# A comparison of lattice parameter a and shear modulus across crystals of space group R3 that contain oxygen

This table collects calculated lattice parameter a and shear modulus for 12 crystals of space group R3 that contain oxygen. The calculations were carried out in SevenNet 0.13.0 with SevenNet-l3i5+D3(BJ).

| crystal | a (Å) | shear modulus (GPa) |
|---|---|---|
| HfZn2PbO6 | 5.390 | 56.5 |
| Y3AlO6 | 5.560 | 65.5 |
| Y2AlGa3In2O12 | 5.364 | 68.3 |
| Sc2GaInO6 | 5.318 | 69.6 |
| MgCdGe2O6 | 5.088 | 69.7 |
| HfZn2SnO6 | 5.316 | 71.0 |
| AlIn3O6 | 5.362 | 74.2 |
| HfZn2GeO6 | 5.180 | 84.7 |
| Mg4Ti2SiGeO12 | 4.989 | 88.1 |
| ScAlO3 | 5.077 | 95.3 |
| HfZn2SiO6 | 5.090 | 97.7 |
| YAl3O6 | 5.035 | 99.8 |

On the whole, crystals with a higher shear modulus have a smaller lattice parameter a, although the pattern is not perfect. AlIn3O6 and MgCdGe2O6 are a case where the tendency fails, since AlIn3O6 has the higher shear modulus (74.2 GPa compared with 69.7 GPa) but a lattice parameter a that is larger (5.362 Å compared with 5.088 Å).

Looking at the shear modulus, the two ends of the range are YAl3O6 at 99.8 GPa and HfZn2PbO6 at 56.5 GPa. For HfZn2SiO6 97.7 GPa, HfZn2GeO6 84.7 GPa, HfZn2SnO6 71.0 GPa, HfZn2PbO6 56.5 GPa, where one element moves down a group, each step gives a lower value of the shear modulus.